# Volume per atom, Fermi velocity, density of states near the Fermi level and formation energy of crystals of three elements

Here are the volume per atom, Fermi velocity, density of states near the Fermi level and formation energy I got for 17 crystals of three elements. All values were calculated in SIESTA with LDA.

| crystal | volume per atom (Å³) | mean Fermi velocity (×10⁵ m/s) | DOS within 0.2 eV of the Fermi level (states/eV per atom) | formation energy (eV/atom) |
|---|---|---|---|---|
| Sc2CuAg (P4mm) | 17.29 | 1.673 | 1.23 | -0.15 |
| NbPI (P3m1) | 21.91 | 2.825 | 1.09 | -0.51 |
| CoSnSb2 (R3m) | 27.04 | 4.021 | 0.85 | 0.34 |
| NbAsI (P3m1) | 22.96 | 3.413 | 0.83 | -0.44 |
| TaNbC2 (Pmm2) | 11.13 | 3.674 | 0.78 | -0.26 |
| TaSbI (P3m1) | 25.12 | 4.252 | 0.70 | -0.17 |
| NiAu2Sn (P4/mmm) | 15.93 | 5.071 | 0.65 | 0.07 |
| TaNbSi2 (P4/mmm) | 16.27 | 5.536 | 0.62 | -0.18 |
| TiTaAl2 (Cmmm) | 15.62 | 4.466 | 0.60 | -0.33 |
| InNi2Cu (F-43m) | 12.36 | 5.917 | 0.56 | 0.01 |
| Ni2CuSn (F-43m) | 12.42 | 6.453 | 0.52 | -0.03 |
| InIrAs (half-Heusler) | 19.39 | 6.232 | 0.49 | 0.02 |
| InNiAg (I4mm) | 15.28 | 6.916 | 0.47 | 0.04 |
| AlSbAs2 (P-4m2) | 27.28 | 5.480 | 0.34 | 0.05 |
| Zr2CN (R-3m) | 12.14 | 8.354 | 0.25 | -1.75 |
| Al2AsN (P-4m2) | 15.33 | 5.060 | 0.23 | -0.82 |
| Sn2SbI (P-6m2) | 32.31 | 6.555 | 0.17 | -0.32 |

Zr2CN had the highest Fermi velocity in the table (8.354 ×10⁵ m/s), and Sc2CuAg had the lowest Fermi velocity (1.673 ×10⁵ m/s). Crystals with a higher Fermi velocity mostly had a lower density of states near the Fermi level. This did not hold for Ni2CuSn compared with Al2AsN. With a higher Fermi velocity of 6.453 ×10⁵ m/s against 5.060 ×10⁵ m/s, Ni2CuSn still had a higher density of states near the Fermi level, 0.52 states/eV per atom against 0.23 states/eV per atom. Averaged over the 3 crystals that contain indium, the Fermi velocity was 6.355 ×10⁵ m/s. For the others the mean was 4.774 ×10⁵ m/s.